In the table, 8 films with (11-20) faces appear with their band gap, ionisation energy and electron affinity. Each value was calculated with revPBE in VASP 6.6.1. The calculations started from structures that had been relaxed with PBEsol.

\begin{tabular}{lrrrrr}
\hline
crystal & crystal structure & film & band gap (eV) & ionisation energy (eV) & electron affinity (eV) \\
\hline
AsP(11-20) & – & 9 Å, As at the surface & 0.195 & 4.833 & 4.64 \\
GeSn2C(11-20) & R3m & 5.9 Å & 0.192 & 4.228 & 4.04 \\
CdHgTeS(11-20) & R3m & 8.7 Å & 1.218 & 5.230 & 4.01 \\
GeSn2Te2Se(11-20) & P3m1 & 8.5 Å & 0.588 & 4.441 & 3.85 \\
Al2AsP(11-20) & R3m & 3.9 Å & 2.104 & 5.747 & 3.64 \\
Si2GeSn(11-20) & R3m & 4.1 Å, H-capped & 2.061 & 4.943 & 2.88 \\
ZrSiC2(11-20) & R3m & 9.9 Å & 0.808 & 3.464 & 2.66 \\
ScAlN2(11-20) & P3m1 & 10.0 Å & 2.232 & 4.118 & 1.89 \\
\hline
\end{tabular}

In this set, the electron affinity ranged from 1.89 eV for ScAlN2(11-20) to 4.64 eV for AsP(11-20). The table showed a tendency for the electron affinity to be smaller in crystals whose band gap was larger. This did not hold for Al2AsP(11-20) and ZrSiC2(11-20). Although the band gap was larger for Al2AsP(11-20) (2.104 eV) than for ZrSiC2(11-20) (0.808 eV), the electron affinity of Al2AsP(11-20) (3.64 eV) was larger than that of ZrSiC2(11-20) (2.66 eV).